# Table of volume per atom and minimum direct gap for a set of crystals of space group Fm-3m that contain bromine

For this screening we calculated the volume per atom and minimum direct gap of 7 crystals of space group Fm-3m that contain bromine using revTPSS as implemented in VASP, and the results are collected in the table. Unlike the other columns, the mean atomic mass is taken straight from the formula.

| crystal | volume per atom (Å³) | minimum direct gap (eV) | mean atomic mass (u) |
|---|---|---|---|
| Cs2AgAsBr6 | 32.9 | 1.9 | 92.80 |
| Cs2InAgBr6 | 33.9 | 0.3 | 96.79 |
| Cs2AgBiBr6 | 36.7 | 2.4 | 106.21 |
| Tl3SbBr6 | 40.3 | 1.0 | 121.43 |
| K3SbBr6 | 41.4 | 3.0 | 71.85 |
| Rb3SbBr6 | 44.3 | 3.0 | 85.76 |
| Cs3SbBr6 | 48.0 | 3.0 | 99.99 |

The minimum direct gap and the volume per atom follow each other fairly well. A larger minimum direct gap usually means a larger volume per atom. Not every crystal fits, though. Cs2AgAsBr6 has a minimum direct gap of 1.9 eV against 0.3 eV for Cs2InAgBr6, but its volume per atom, at 32.9 Å³, is smaller than the 33.9 Å³ of Cs2InAgBr6. For the 4 entries that contain antimony, the mean volume per atom comes to 43.5 Å³, while the remaining crystals average 34.5 Å³.